Calculated lattice parameter a and density of crystals of space group P4/mmm

Consider the following 9 crystals of space group P4/mmm. Their lattice parameter a and density were calculated using Quantum ESPRESSO at the vdW-DF3-opt2 level, and the results are given in the table. The mean atomic mass listed here is fixed by the formula and is not part of the computed data.

<table>
<tr><th>crystal</th><th>mean atomic mass (u)</th><th>a (Å)</th><th>density (g/cm³)</th></tr>
<tr><td>AgAu2Sn</td><td>155.1</td><td>3.63</td><td>13.4</td></tr>
<tr><td>TiAlPt2</td><td>116.3</td><td>2.86</td><td>13.0</td></tr>
<tr><td>TaV</td><td>115.9</td><td>3.14</td><td>12.4</td></tr>
<tr><td>Ti3Ru2W</td><td>88.3</td><td>3.07</td><td>9.9</td></tr>
<tr><td>InNi2Cu</td><td>73.9</td><td>3.82</td><td>9.5</td></tr>
<tr><td>Ti2Pb2O5</td><td>65.6</td><td>3.89</td><td>7.9</td></tr>
<tr><td>Zr2CN</td><td>52.1</td><td>3.28</td><td>7.0</td></tr>
<tr><td>Sr2Ti2O5</td><td>39.0</td><td>3.93</td><td>5.0</td></tr>
<tr><td>Ca2Ti2O5</td><td>28.4</td><td>3.88</td><td>3.9</td></tr>
</table>

Of all the crystals listed, Sr2Ti2O5 has the largest lattice parameter a (3.93 Å) and TiAlPt2 the smallest (2.86 Å). The mean atomic mass and the lattice parameter a broadly move in opposite directions: the crystals with a higher mean atomic mass are, for the most part, those with a smaller lattice parameter a. Compare AgAu2Sn with Ti3Ru2W. The mean atomic mass of AgAu2Sn is higher (155.1 u against 88.3 u), while its lattice parameter a is larger (3.63 Å against 3.07 Å). Taking the 3 crystals that contain oxygen on their own, we find a mean lattice parameter a of 3.90 Å. For the remainder the mean is 3.30 Å.